### Calculated volume per atom and band gap of crystals of space group R-3c that contain selenium

We calculated the volume per atom and band gap of 8 crystals of space group R-3c that contain selenium with r2SCAN. The calculations used VASP. The table gives the results.

| crystal | volume per atom (Å³) | band gap (eV) |
|---|---|---|
| Y2Se3 | 28.9 | 2.41 |
| Lu2Se3 | 27.1 | 2.40 |
| In2Se3 | 25.9 | 0.00 |
| LaAlSe3 | 23.9 | 0.98 |
| LaCrSe3 | 23.5 | 0.22 |
| ZnSe3C | 20.5 | 0.26 |
| Fe2Se3 | 16.2 | 0.00 |
| CdSeO3 | 14.5 | 0.00 |

Band gap and volume per atom mostly rise together. A larger band gap usually comes with a larger volume per atom. An exception is ZnSe3C. Its band gap of 0.26 eV is larger than the 0.00 eV of In2Se3. Its volume per atom of 20.5 Å³ is smaller than the 25.9 Å³ of In2Se3.